# Films that contain lanthanum: calculated ionisation energy, minimum direct gap and surface energy

The table below lists the ionisation energy, minimum direct gap and surface energy of 7 films that contain lanthanum, calculated at the r2SCAN+rVV10 level with the unnamed plane-wave code.

```
crystal	crystal structure	film	ionisation energy (eV)	minimum direct gap (eV)	surface energy (J/m²)
LaTaO4(010)	P2/c	17.0 Å	7.05	4.446	0.9
KLaTi2O6(100)	I-42m	5.5 Å	5.29	3.575	1.1
LaY3O6(11-20)	P3m1	3.7 Å	4.66	3.351	1.4
KLaTiO4(100)	P4/nmm	5.7 Å	4.46	3.008	1.2
LaZnPO(100)	P4/nmm	6.0 Å	3.89	1.107	1.2
LaNiBi(110)	half-Heusler	4.7 Å	3.31	0.691	1.0
LaY4N5(11-20)	R-3m	7.0 Å	2.84	1.148	2.1
```

The highest ionisation energy in the table is found for LaTaO4(010), at 7.05 eV, and the lowest for LaY4N5(11-20), at 2.84 eV. A larger minimum direct gap is mostly found in crystals whose ionisation energy is also higher. For LaZnPO(100) and LaY4N5(11-20) the tendency does not hold. With 3.89 eV, the ionisation energy of LaZnPO(100) is higher than the 2.84 eV of LaY4N5(11-20), yet its minimum direct gap, 1.107 eV, is smaller than 1.148 eV.